The maximum shift of a host atom and maximum gap near the Fermi level of 9 oxygen interstitials were obtained from r2SCAN calculations performed with VASP 6.6.1 and are collected in the table.

| crystal | crystal structure | defect | max. shift of a host atom (Å) | max. gap near the Fermi level (eV) |
|---|---|---|---|---|
| GaInN2 | R3m | O interstitial, cell of 29 atoms | 0.594 | 0.8 |
| Rh2O3 | R-3c | O interstitial, cell of 41 atoms | 0.728 | 0.9 |
| MgSb2O6 | P4_2/mnm | O interstitial, cell of 37 atoms | 0.727 | 2.2 |
| MgNiO2 | R-3m | O interstitial, cell of 29 atoms | 0.681 | 2.2 |
| AlGaIn2O6 | Cm | O interstitial, cell of 31 atoms | 0.803 | 2.3 |
| BaTiO3 | Pm | O interstitial, cell of 31 atoms | 0.641 | 2.3 |
| BaS | rock salt | O interstitial, cell of 33 atoms | 0.212 | 2.6 |
| MgAlInO4 | Imma | O interstitial, cell of 29 atoms | 0.821 | 3.3 |
| AlN | wurtzite | O interstitial, cell of 37 atoms | 0.555 | 4.7 |

From the values obtained, no clear connection between the maximum shift of a host atom and the maximum gap near the Fermi level is found. The extremes of the maximum gap near the Fermi level are given by the O interstitial in AlN with 4.7 eV at the upper end and by the O interstitial in GaInN2 with 0.8 eV at the lower end. The mean maximum gap near the Fermi level is 3.4 eV for the 3 crystals that contain aluminium and 1.8 eV for those that do not.